Listed are 14 point defects in crystals that contain oxygen together with their maximum gap near the Fermi level, distance to the site's neighbours and change in volume per atom. The numbers come from calculations with LDA, run in Quantum ESPRESSO.

```
crystal   crystal structure                      defect  max. gap near the Fermi level (eV)  mean distance to neighbours (Å)  change in volume (%)
NbBO4              I4_1/amd   W-doped, cell of 36 atoms                                 2.6                             2.03                 0.078
NbAlO4                 Cmmm  As-doped, cell of 24 atoms                                 0.6                             2.37                 6.598
SrTiO3               I4/mcm                     4.17% N                                 1.6                             1.93                 0.549
ZrO2                 P2_1/c   Y-doped, cell of 24 atoms                                 3.8                             2.25                 2.491
NaNbO3                  R3c  Li-doped, cell of 40 atoms                                 2.8                             2.24                -0.919
WSeO                  P-6m2                    12.5% Nb                                 0.2                             2.13                -0.699
SrO               rock salt   N-doped, cell of 32 atoms                                 2.2                             2.56                 0.577
Zr3HfO8                Pmm2   F-doped, cell of 24 atoms                                 3.9                             2.41                 0.051
HfSn3O8                C2/m   S-doped, cell of 24 atoms                                 2.0                             2.35                 3.742
ZrHf3O8                Pmm2   Y-doped, cell of 24 atoms                                 4.3                             2.29                 2.137
Mg3Zn5O8                 Pm                      10% Ga                                 1.3                             1.88                 0.918
NiO2              CdI2 type  Pt-doped, cell of 27 atoms                                 0.6                             1.97                 2.847
ScIn3O6                  R3  Mg-doped, cell of 40 atoms                                 2.3                             2.10                -0.456
In2Si2O7               C2/m                     14.3% N                                 1.7                             1.66                 1.857
```

The largest change in volume per atom in the table belongs to As-doped NbAlO4, at 6.598 %. At the other end, Li-doped NaNbO3 has the smallest change in volume per atom, at -0.919 %. In this table the maximum gap near the Fermi level and the change in volume per atom show no clear relation to each other.